Calculated formation energy, net spin moment per atom and maximum zone-centre phonon frequency without LO shift of crystals that contain titanium

This table holds 6 crystals that contain titanium. The formation energy, net spin moment per atom and maximum zone-centre phonon frequency without LO shift shown for each were calculated with r2SCAN in the unnamed plane-wave code.

```
crystal                    formation energy (eV/atom)  net moment per atom (μB)  max. phonon at Γ, no LO shift (cm⁻¹)
LaTiPt2 (Heusler)                             -0.7189                      0.44                                   156
TiZn2 (cubic Laves)                           -0.2865                      0.44                                   324
TiAl2Co (Heusler)                             -0.2798                      0.41                                   367
TiAlAg2 (P4/mmm)                              -0.0324                      0.31                                   241
Ti3WO8 (Immm)                                 -2.9797                      0.16                                   689
TiBiO3 (cubic perovskite)                     -2.1169                      0.05                                   527
```

The highest maximum zone-centre phonon frequency without LO shift in the table belongs to Ti3WO8 (689 cm⁻¹), the lowest to LaTiPt2 (156 cm⁻¹). Crystals with a higher maximum zone-centre phonon frequency without LO shift mostly have a smaller net spin moment per atom. Compare TiZn2 with TiAlAg2: with maximum zone-centre phonon frequency without LO shift values of 324 cm⁻¹ and 241 cm⁻¹, the maximum zone-centre phonon frequency without LO shift of TiZn2 is higher. Its net spin moment per atom, however, is larger, at 0.44 μB against 0.31 μB.